On the density and longitudinal speed of sound of crystals of three elements

MACE-MPA-0 calculations in MACE 0.3.16 give the density and longitudinal speed of sound shown below for 17 crystals of three elements. Unlike the other columns, the mean atomic mass follows from the formula alone.

```
crystal            density (g/cm³)  longitudinal speed of sound (km/s)  mean atomic mass (u)
MgBe3O4 (Pm)                 2.888                              10.071                  14.4
YSc2N3 (Cmcm)                4.806                               8.871                  36.8
Mg4ZnO5 (Immm)               4.132                               8.316                  24.3
Mg3Zn2O5 (C2/m)              4.776                               7.565                  28.4
AlGa4N5 (I-4)                5.441                               7.286                  37.6
CrBe2Co (Heusler)            5.662                               7.230                  32.2
TaNbP2 (P-6m2)               9.006                               6.080                  84.0
ZrHf3O8 (P-1)                8.778                               6.046                  62.9
Al7Co4Cu3 (P3m1)             5.608                               5.929                  43.9
CoIrSi4 (R-3m)               7.051                               5.653                  60.6
La3ScO6 (Cm)                 5.499                               5.437                  55.8
Y3ScO (Pm-3m)                4.641                               5.231                  65.5
Ni3PdGe4 (Cc)                8.217                               4.716                  71.6
ZnCd3O4 (P-43m)              6.168                               4.535                  58.3
MgZn5Se6 (P3m1)              4.694                               4.311                  68.8
Cu3Ag3Sn2 (Pmm2)             9.146                               3.454                  94.0
Cd4Te3Se (P-43m)             5.402                               3.041                 113.9
```

Where the mean atomic mass is higher, the longitudinal speed of sound is usually lower. This does not hold for TaNbP2 and ZnCd3O4. Although TaNbP2 has the higher mean atomic mass (84.0 u against 58.3 u), its longitudinal speed of sound of 6.080 km/s is higher than the 4.535 km/s of ZnCd3O4. The 4 crystals that contain magnesium have a mean longitudinal speed of sound of 7.566 km/s, the others one of 5.655 km/s.